All entries in the table below, the change in volume per atom and distance to the site's neighbours of 7 point defects in crystals that contain gallium, are results of calculations with PET-OMat-S performed in UPET 0.3.1.

| crystal | crystal structure | defect | change in volume (%) | mean distance to neighbours (Å) |
|---|---|---|---|---|
| AlGa2PN2 | Cm | Sn-doped, cell of 36 atoms | 9.8 | 2.6158 |
| GaSb | zinc blende | Ge-doped, cell of 32 atoms | 0.6 | 2.7187 |
| ZrGa3 | I4/mmm | Ta-doped, cell of 36 atoms | -1.1 | 2.8995 |
| GaCuTe2 | R3m | Pd-doped, cell of 28 atoms | 0.7 | 2.6345 |
| AlGa5Ru6 | Pmmm | 8.33% Cu | -0.1 | 2.6748 |
| ScAl6GaN8 | C2/m | 12.5% C | 1.7 | 2.0876 |
| Al2Ga2SnO8 | C2/m | 4.17% Cl | 3.4 | 2.4356 |

The change in volume per atom and the distance to the site's neighbours broadly run against each other: where the change in volume per atom is larger, the distance to the site's neighbours is usually smaller. Compare Sn-doped AlGa2PN2 with ScAl6GaN8 with 12.5% C. Although Sn-doped AlGa2PN2 has the larger change in volume per atom (9.8 % versus 1.7 %), its distance to the site's neighbours of 2.6158 Å is larger than that of ScAl6GaN8 with 12.5% C, which is 2.0876 Å. For the 4 crystals that contain aluminium, the change in volume per atom averages 3.7 %. The other crystals in the table average 0.1 %. The change in volume per atom spans a range from -1.1 % for Ta-doped ZrGa3 to 9.8 % for Sn-doped AlGa2PN2.